Change in volume per atom and distance to the site's neighbours in a set of point defects in crystals that contain arsenic

This table collects r2SCAN results for the change in volume per atom and distance to the site's neighbours of 18 point defects in crystals that contain arsenic. I performed the calculations with the unnamed code.

```
crystal	crystal structure	defect	change in volume (%)	mean distance to neighbours (Å)
Rb3As	P6_3/mmc	Si-doped, cell of 24 atoms	1.892	3.8258
Al2SbAs	P3m1	Te-doped, cell of 36 atoms	1.708	2.7630
AlAs	rock salt	Hg-doped, cell of 32 atoms	1.732	2.7582
Al2In3As5	R3m	Pb-doped, cell of 40 atoms	1.192	2.7507
Ga6InSb5As2	R3m	5% Se	-0.139	2.6118
Ga2In6As7P	Pm	Mg-doped, cell of 32 atoms	0.912	2.5863
SrPdAs	P6_3/mmc	Ag-doped, cell of 24 atoms	0.651	2.5465
TaNb3AsP3	Pmm2	16.7% S	-0.324	2.5460
VCrAs2	Pmc2_1	25% P	-3.153	2.5260
CdSiAs2	I-42d	Ge-doped, cell of 32 atoms	0.290	2.5166
SrCu4As2	R-3m	Se-doped, cell of 28 atoms	0.397	2.5083
KHgAs	P6_3/mmc	Ga-doped, cell of 24 atoms	-0.432	2.4875
Al5GaAs3N3	P3m1	Se-doped, cell of 48 atoms	0.438	2.4729
Al2Ga2As3P	P-4m2	Si-doped, +0.5% biaxial strain in the (001) plane, cell of 32 atoms	-0.686	2.3894
Ga2CuAsSe2	I-4m2	Ge-doped, cell of 54 atoms	0.138	2.3817
In2AsN	R3m	O-doped, −2% biaxial strain in the (0001) plane, cell of 28 atoms	-0.128	2.3416
GaAs	Pa-3	Be-doped, cell of 64 atoms	-1.107	2.3246
ZnGeAs2	I-42d	B-doped, cell of 32 atoms	-3.226	2.1395
```

The distance to the site's neighbours ranges from 2.1395 Å for B-doped ZnGeAs2 to 3.8258 Å for Si-doped Rb3As. In general, the distance to the site's neighbours is larger where the change in volume per atom is larger, although the trend is not strict. An exception: Ge-doped Ga2CuAsSe2 has a larger change in volume per atom than VCrAs2 with 25% P (0.138 % against -3.153 %), yet its distance to the site's neighbours of 2.3817 Å is smaller than the 2.5260 Å of VCrAs2 with 25% P.